Calculations with PBEsol in VASP give the Young's modulus, Poisson's ratio, elastic constant C12 and lattice parameter a of 6 crystals with the Heusler structure that contain thallium. The table collects the results.

| crystal | Young's modulus (GPa) | Poisson's ratio | C12 (GPa) | a (Å) |
|---|---|---|---|---|
| LuTlCu2 | 105 | 0.32 | 85.0 | 6.49 |
| Ca2LiTl | 51 | 0.21 | 21.1 | 7.61 |
| Li2MgTl | 49 | 0.23 | 25.9 | 6.67 |
| LaTlHg2 | 40 | 0.39 | 56.6 | 7.43 |
| Li2TlPb | 36 | 0.32 | 29.4 | 6.94 |
| BaMg2Tl | 33 | 0.29 | 18.6 | 7.63 |

Crystals with a larger lattice parameter a tend to have a lower elastic constant C12. The rule is not strict. LaTlHg2 is an exception. Its lattice parameter a is larger than that of Li2MgTl (7.43 Å against 6.67 Å). Yet its elastic constant C12, 56.6 GPa, is higher than that of Li2MgTl, 25.9 GPa. The lattice parameter a reaches its maximum for BaMg2Tl and its minimum for LuTlCu2. The two values are 7.63 Å and 6.49 Å.